### Results for tin-doped crystals that contain arsenic: distance to the site's neighbours and change in volume per atom

For 11 tin-doped crystals that contain arsenic, the distance to the site's neighbours and change in volume per atom were calculated in the unnamed plane-wave code at the PBEsol level and are listed in the table.

| crystal | crystal structure | defect | mean distance to neighbours (Å) | change in volume (%) |
|---|---|---|---|---|
| Rb3As5O9 | P31m | Sn-doped, cell of 34 atoms | 2.087 | 3.9 |
| Ga2CuAsSe2 | I-4m2 | Sn-doped, cell of 54 atoms | 2.525 | 1.0 |
| Ga3InAs4 | R3m | Sn-doped, cell of 48 atoms | 2.585 | 1.0 |
| GaAs | Cmc2_1 | Sn-doped, +1% biaxial strain in the (10-10) plane, cell of 32 atoms | 2.638 | 1.2 |
| Al3In2As5 | Imm2 | Sn-doped, cell of 30 atoms | 2.662 | 0.8 |
| InAs | Pa-3 | Sn-doped, cell of 32 atoms | 2.708 | 0.4 |
| In2SbAs | P-4m2 | Sn-doped, cell of 32 atoms | 2.755 | 0.7 |
| Al3In3Sb5As | Pmm2 | Sn-doped, cell of 24 atoms | 2.773 | 1.0 |
| GaIn7Sb7As | Cm | Sn-doped, cell of 32 atoms | 2.776 | 0.0 |
| In7Sb3As4 | C2 | Sn-doped, cell of 28 atoms | 2.778 | 0.0 |
| SbAs3Te3Se3 | P1 | Sn-doped, cell of 30 atoms | 2.972 | 0.3 |

- Crystals with a larger distance to the site's neighbours mostly have a smaller change in volume per atom.
- Sn-doped GaAs goes against this tendency. Its distance to the site's neighbours is larger than that of Sn-doped Ga2CuAsSe2 (2.638 Å against 2.525 Å), yet its change in volume per atom is larger (1.2 % against 1.0 %).
- Crystals that contain indium (7 of them) average 0.6 % in change in volume per atom, compared with 1.6 % for the remaining entries.